# Table of distance to the site's neighbours, substitution energy and change in volume per atom for chlorine-doped crystals that contain oxygen

This entry recorded the distance to the site's neighbours, substitution energy and change in volume per atom of 13 chlorine-doped crystals that contain oxygen. All values were calculated at the PBE level with VASP.

| crystal | crystal structure | defect | mean distance to neighbours (Å) | substitution energy (eV) | change in volume (%) |
|---|---|---|---|---|---|
| Cd2As2O7 | C2/m | Cl-doped, cell of 33 atoms | 2.86 | 1.9 | 3.5 |
| ZnCdO2 | R3m | Cl-doped, cell of 28 atoms | 2.55 | 1.2 | 3.8 |
| Zn3Cd2O5 | Cm | Cl-doped, cell of 30 atoms | 2.56 | 1.1 | 3.9 |
| TaNb3O8 | Cmmm | Cl-doped, cell of 24 atoms | 2.52 | 2.7 | 3.9 |
| Ba2ZrTiO6 | P4mm | Cl-doped, cell of 40 atoms | 2.49 | 4.5 | 4.7 |
| Mg2Zn3O5 | R3m | Cl-doped, cell of 30 atoms | 2.46 | 2.5 | 4.9 |
| TiO2 | P4_2/mnm | Cl-doped, cell of 24 atoms | 2.40 | 3.0 | 5.4 |
| NaTlO2 | R-3m | Cl-doped, cell of 28 atoms | 2.72 | 0.9 | 5.7 |
| ZnBe3O4 | Amm2 | Cl-doped, cell of 32 atoms | 2.19 | 5.1 | 6.4 |
| MgZnO2 | R-3m | Cl-doped, cell of 28 atoms | 2.45 | 4.7 | 7.5 |
| Mg5ZnO6 | C2/m | Cl-doped, cell of 24 atoms | 2.41 | 6.1 | 9.4 |
| TaAlPb2O6 | P4/mmm | Cl-doped, cell of 30 atoms | 2.78 | 3.5 | 13.8 |
| K2O | P-3 | Cl-doped, cell of 27 atoms | 3.35 | 0.0 | 14.3 |

The table showed a tendency for crystals of higher substitution energy to have a smaller distance to the site's neighbours. Compared with Cl-doped ZnCdO2, Cl-doped TaAlPb2O6 had a higher substitution energy, 3.5 eV against 1.2 eV, but a larger distance to the site's neighbours, 2.78 Å against 2.55 Å, contrary to the tendency.

The tendency did not hold for Cl-doped Cd2As2O7 and Cl-doped Zn3Cd2O5 either. Of the two, Cl-doped Cd2As2O7 had the higher substitution energy (1.9 eV, against 1.1 eV for Cl-doped Zn3Cd2O5), and yet the distance to the site's neighbours of Cl-doped Cd2As2O7, 2.86 Å, was larger than the 2.56 Å of Cl-doped Zn3Cd2O5. Of the crystals listed, Cl-doped K2O had the largest distance to the site's neighbours, 3.35 Å, and Cl-doped ZnBe3O4 had the smallest distance to the site's neighbours, 2.19 Å.